Computed maximum shift of a host atom and gap between filled and empty levels for oxygen interstitials

Here are the maximum shift of a host atom and gap between filled and empty levels of 16 oxygen interstitials. None of these values is taken from experiment: each comes from my own PBEsol calculation in VASP 6.6.1.

<table>
<tr><th>crystal</th><th>crystal structure</th><th>defect</th><th>max. shift of a host atom (Å)</th><th>gap between filled and empty levels (eV)</th></tr>
<tr><td>NiF2</td><td>rutile</td><td>O interstitial, cell of 25 atoms</td><td>1.503</td><td>1.0</td></tr>
<tr><td>CdAs2O6</td><td>P-31m</td><td>O interstitial, cell of 28 atoms</td><td>0.815</td><td>1.0</td></tr>
<tr><td>SiGeO4</td><td>P2_1/c</td><td>O interstitial, cell of 37 atoms</td><td>0.814</td><td>3.0</td></tr>
<tr><td>Ta2O5</td><td>Cmmm</td><td>O interstitial, cell of 29 atoms</td><td>0.724</td><td>2.1</td></tr>
<tr><td>Mg2Zn3CdTe6</td><td>P3m1</td><td>O interstitial, cell of 37 atoms</td><td>0.718</td><td>0.0</td></tr>
<tr><td>Bi2SeO2</td><td>I4/mmm</td><td>O interstitial, cell of 26 atoms</td><td>0.623</td><td>0.3</td></tr>
<tr><td>Ga3AlN4</td><td>Pm</td><td>O interstitial, cell of 33 atoms</td><td>0.615</td><td>2.4</td></tr>
<tr><td>Zn3CdO4</td><td>Amm2</td><td>O interstitial, cell of 33 atoms</td><td>0.568</td><td>0.5</td></tr>
<tr><td>Si2GeN4</td><td>I-42d</td><td>O interstitial, cell of 29 atoms</td><td>0.518</td><td>2.7</td></tr>
<tr><td>AlIn3P4</td><td>P-4m2</td><td>O interstitial, cell of 33 atoms</td><td>0.512</td><td>1.1</td></tr>
<tr><td>Ga2InAs2N</td><td>P3m1</td><td>O interstitial, cell of 25 atoms</td><td>0.512</td><td>0.0</td></tr>
<tr><td>ZnTe</td><td>wurtzite</td><td>O interstitial, cell of 37 atoms</td><td>0.473</td><td>1.3</td></tr>
<tr><td>Si4Ge5Pb</td><td>I-4</td><td>O interstitial, cell of 31 atoms</td><td>0.472</td><td>0.3</td></tr>
<tr><td>CsBr</td><td>rock salt</td><td>O interstitial, cell of 33 atoms</td><td>0.451</td><td>2.7</td></tr>
<tr><td>B6As</td><td>R-3m</td><td>O interstitial, cell of 57 atoms</td><td>0.418</td><td>2.4</td></tr>
<tr><td>AlGaCu2O4</td><td>P-3m1</td><td>O interstitial, cell of 33 atoms</td><td>0.182</td><td>0.0</td></tr>
</table>

The gap between filled and empty levels and the maximum shift of a host atom do not appear to be related in any clear way here. Split into two groups, the table gives a mean gap between filled and empty levels of 0.5 eV for the 3 crystals that contain cadmium and 1.5 eV for all others.